The table lists the maximum atomic spin moment, Fermi velocity and degree of spin polarisation near the Fermi level of 9 crystals that contain cobalt, calculated with PBEsol in FLEUR MaX-R8.1. Before these calculations, the structures were relaxed with r2SCAN.

| crystal | structure | max. spin moment of an atom (μB) | mean Fermi velocity (×10⁵ m/s) | degree of spin polarisation (%) |
|---|---|---|---|---|
| FeCo2Pb | Heusler | 2.959 | 1.8 | 70 |
| ZnFeCo2 | Heusler | 2.651 | 2.6 | 48 |
| CoO | rock salt | 2.551 | 1.2 | 77 |
| AlCoAg | half-Heusler | 1.462 | 1.8 | 74 |
| InCoAgAu | F-43m | 1.247 | 3.1 | 64 |
| NbCo | WC type | 0.807 | 3.0 | 18 |
| NbCo2Pt | P4/mmm | 0.508 | 3.1 | 41 |
| CoSi | Pmmn | 0.451 | 2.8 | 4 |
| Al2CoRh | P4/mmm | 0.244 | 3.5 | 20 |

Where the maximum atomic spin moment was larger, the Fermi velocity was usually lower. An exception appeared between InCoAgAu and CoSi. The maximum atomic spin moment was 1.247 μB for InCoAgAu and 0.451 μB for CoSi, but the Fermi velocity was 3.1 ×10⁵ m/s and 2.8 ×10⁵ m/s, so the Fermi velocity of InCoAgAu was higher. Of all entries, Al2CoRh gave the highest Fermi velocity (3.5 ×10⁵ m/s) and CoO the lowest (1.2 ×10⁵ m/s).